Band gap and ionisation energy for a set of films that contain lithium

The following table presents calculated values of the band gap and ionisation energy for 10 films that contain lithium. The calculations were performed in VASP 6.6.1 with r2SCAN. The calculations were performed on crystal structures that had first been relaxed with PBEsol.

```
crystal         crystal structure                     film  band gap (eV)  ionisation energy (eV)
Na3Li2Cl5(001)                  –  14 Å, Li at the surface           5.81                    7.51
LiGaS2(010)                Pna2_1                   15.8 Å           3.43                    6.65
Li2O(311)                       –  14 Å, Li at the surface           3.15                    4.36
LiC(010)                     Immm                    7.2 Å           3.03                    6.42
LiGaO2(001)              I4_1/amd                   10.7 Å           2.17                    5.83
Li3Ag2Br5(001)                  –  14 Å, Ag at the surface           1.67                    5.03
Li4HN(001)                      –  10 Å, Li at the surface           1.20                    2.42
LiZn2AgP2(110)                  –   8 Å, Ag at the surface           0.77                    4.51
LiSbTe2(100)              P-42_1m                   14.6 Å           0.65                    4.98
LiMgSb(110)          half-Heusler                    6.7 Å           0.53                    3.14
```

Crystals with a higher ionisation energy tend to have a larger band gap as well, although the relation is not strict. Compared with Li2O(311), Li3Ag2Br5(001) has the higher ionisation energy (5.03 eV against 4.36 eV) and nevertheless the smaller band gap (1.67 eV against 3.15 eV), contrary to the tendency.

A further exception is found for LiSbTe2(100) and Li4HN(001). Although LiSbTe2(100) has the higher ionisation energy (4.98 eV against 2.42 eV), its band gap of 0.65 eV is smaller than that of Li4HN(001), which is 1.20 eV. The band gap ranges from 0.53 eV for LiMgSb(110) to 5.81 eV for Na3Li2Cl5(001).